The outward shift of the neighbours, maximum shift of a host atom and defect formation energy shown in the table for 11 scandium vacancies are not measured but computed, using SevenNet-l3i5 as implemented in SevenNet.

| crystal | crystal structure | defect | mean outward shift of neighbours (Å) | max. shift of a host atom (Å) | defect formation energy (eV) |
|---|---|---|---|---|---|
| ScAuSi | P-6m2 | Sc vacancy (site 2 of 2), cell of 23 atoms | -0.039 | 0.1 | 2.00 |
| Sc2AlIn3N6 | Pm | Sc vacancy (site 1 of 2), cell of 23 atoms | 0.153 | 0.2 | 6.74 |
| ScPd6Sb | P4/mmm | Sc vacancy, cell of 31 atoms | 0.002 | 0.0 | 4.03 |
| ScN | rock salt | Sc vacancy, cell of 31 atoms | 0.117 | 0.1 | 8.38 |
| YSc4N5 | C2/m | Sc vacancy (site 1 of 2), cell of 29 atoms | 0.189 | 0.3 | 7.98 |
| ScNiSb | half-Heusler | Sc vacancy, cell of 23 atoms | -0.012 | 0.0 | 3.70 |
| Sc6AlInN8 | Pmmm | Sc vacancy (site 3 of 3), cell of 31 atoms | 0.151 | 0.2 | 6.55 |
| Sc3Al2N5 | R-3m | Sc vacancy (site 1 of 2), cell of 39 atoms | 0.115 | 0.1 | 7.38 |
| Sc2Te2Se | – | Sc vacancy, sheet, cell of 34 atoms | 0.060 | 0.1 | 3.91 |
| Sc3AlN4 | C2/m | Sc vacancy (site 2 of 2), cell of 31 atoms | 0.159 | 0.2 | 7.33 |
| ScInCu2O4 | P-3m1 | Sc vacancy, cell of 31 atoms | 0.228 | 0.3 | 10.43 |

A general trend links the two properties, in that a larger outward shift of the neighbours usually comes with a higher defect formation energy. The Sc vacancy in Sc3AlN4 and the Sc vacancy in ScN run against this tendency. The Sc vacancy in Sc3AlN4 has the larger outward shift of the neighbours (0.159 Å against 0.117 Å), while its defect formation energy of 7.33 eV is lower than the 8.38 eV of the Sc vacancy in ScN.

The defect energies refer to neutral defects, with atoms exchanged with the pure elements.